For each of 8 crystals of two elements, the table gives density of states near the Fermi level, mean nearest-neighbour distance and density. These are LDA results obtained with SIESTA.

```
crystal             DOS within 0.2 eV of the Fermi level (states/eV per atom)  mean nearest-neighbour distance (Å)  density (g/cm³)
AlSn2 (I4/mmm)                                                          0.529                               3.0111             6.37
Si7C (P3m1)                                                             0.101                               2.1733             2.50
GeH4 (Cmcm)                                                             0.137                               1.0863             3.38
ZrSi (Cmmm)                                                             0.470                               2.7185             5.74
NbC (NiAs type)                                                         0.486                               2.2164             8.01
Se2C (CdI2 type)                                                        0.569                               2.2647             5.80
CoO (rock salt)                                                         1.883                               2.0410             7.32
Mg3In (Cu3Au type)                                                      0.386                               3.1154             3.65
```

Of the crystals listed, CoO has the highest density of states near the Fermi level and Si7C the lowest. Density of states near the Fermi level and density tend to rise together: where density of states near the Fermi level is higher, density is mostly higher. Compare Se2C and NbC: density of states near the Fermi level 0.569 states/eV per atom against 0.486 states/eV per atom, density 5.80 g/cm³ against 8.01 g/cm³. Here the higher density of states near the Fermi level comes with a density that is lower.